## Crystals of space group I-4m2 and their mean nearest-neighbour distance, effective hole mass, elastic constant C12 and elastic constant C44

This table collects mean nearest-neighbour distance, effective hole mass, elastic constant C12 and elastic constant C44 for 11 crystals of space group I-4m2, each calculated with PBEsol in Quantum ESPRESSO 7.5.

| crystal | mean nearest-neighbour distance (Å) | hole mass (mₑ) | C12 (GPa) | C44 (GPa) |
|---|---|---|---|---|
| NbAlO4 | 1.93 | 2.5 | 121.33 | 51 |
| Zn2HgSe2S | 2.43 | 0.1 | 34.62 | 32 |
| Ga2BP3 | 2.19 | 0.2 | 37.34 | 82 |
| Al5As3P2 | 2.41 | 0.3 | 32.54 | 54 |
| Sc2AlN3 | 2.01 | 4.2 | 72.66 | 70 |
| AlGa2SbP2 | 2.42 | 0.2 | 28.69 | 51 |
| Al2GaSb3 | 2.66 | 0.1 | 21.39 | 38 |
| Al2Ga2InP5 | 2.38 | 0.3 | 33.36 | 57 |
| Zn2BeSeS2 | 2.25 | 0.4 | 36.21 | 49 |
| ZrSiGeSnO8 | 1.77 | 2.4 | 61.80 | 85 |
| ScGa2N3 | 1.98 | 1.0 | 64.13 | 71 |

- ZrSiGeSnO8 and Zn2HgSe2S mark the two ends of the range in elastic constant C44, with 85 GPa and 32 GPa.
- As a rule, the entries with a larger mean nearest-neighbour distance are those with a lower elastic constant C44.
- Compare Ga2BP3 with NbAlO4. Ga2BP3 has the larger mean nearest-neighbour distance, 2.19 Å against 1.93 Å, and still its elastic constant C44 of 82 GPa is higher than the 51 GPa of NbAlO4.
- The mean nearest-neighbour distance barely separates Zn2HgSe2S (2.43 Å) from Al5As3P2 (2.41 Å), whereas the elastic constant C44 does: 32 GPa against 54 GPa.